For 6 elemental crystals we calculated the volume per atom, longitudinal speed of sound, elastic constant C12 and elastic constant C11 with TPSS in VASP 6.6.1, and the results are gathered in the table below.

| crystal | structure | volume per atom (Å³) | longitudinal speed of sound (km/s) | C12 (GPa) | C11 (GPa) |
|---|---|---|---|---|---|
| Al | fcc | 16.135 | 6.920 | 67.81 | 125.5 |
| Ta | bcc | 17.895 | 4.320 | 168.31 | 290.1 |
| Pd | fcc | 14.885 | 4.690 | 173.61 | 228.3 |
| W | bcc | 15.989 | 5.307 | 211.46 | 541.3 |
| Pt | fcc | 15.347 | 4.086 | 242.52 | 332.4 |
| Ir | fcc | 14.342 | 5.538 | 244.65 | 616.4 |

Looking at the longitudinal speed of sound, the values span from 4.086 km/s for Pt to 6.920 km/s for Al. No clear trend links the elastic constant C12 to the longitudinal speed of sound in the data shown here. A similar elastic constant C12 does not guarantee a similar longitudinal speed of sound, as Pt and Ir show. Their elastic constant C12 values are 242.52 GPa and 244.65 GPa, but their longitudinal speed of sound values are 4.086 km/s and 5.538 km/s.